Calculated distance to the site's neighbours and maximum gap near the Fermi level across point defects in crystals that contain selenium

Here we compare 8 point defects in crystals that contain selenium by their distance to the site's neighbours and maximum gap near the Fermi level. Every value comes from a PBEsol calculation in the unnamed plane-wave code.

```
crystal     crystal structure                             defect  mean distance to neighbours (Å)  max. gap near the Fermi level (eV)
Pb6Te2Se3S               C2/m                           11.1% Cl                           3.1739                                0.35
HfSe2                       –  Sb-doped, sheet, cell of 36 atoms                           2.7912                                0.64
CdSe              zinc blende         Sb-doped, cell of 32 atoms                           2.7886                                0.74
Sn2SeS3                     –  Zr-doped, sheet, cell of 36 atoms                           2.6102                                0.64
BeSe              zinc blende                            6.25% I                           2.5456                                2.13
Gd2SeO2                 P-3m1                            16.7% F                           2.4139                                1.54
MoSe2                       –                     7.14% P, sheet                           2.3669                                1.31
MgPSe3                      –                    7.14% Si, sheet                           2.2498                                2.00
```

Sort the crystals by maximum gap near the Fermi level, and their distances to the site's neighbours mostly run the other way. The trend does not hold for BeSe with 6.25% I and MoSe2 with 7.14% P. The maximum gap near the Fermi level of BeSe with 6.25% I (2.13 eV) exceeds that of MoSe2 with 7.14% P (1.31 eV), while the distance to the site's neighbours of BeSe with 6.25% I (2.5456 Å) is larger than the 2.3669 Å of MoSe2 with 7.14% P. The maximum gap near the Fermi level ranges from 0.35 eV for Pb6Te2Se3S with 11.1% Cl up to 2.13 eV for BeSe with 6.25% I.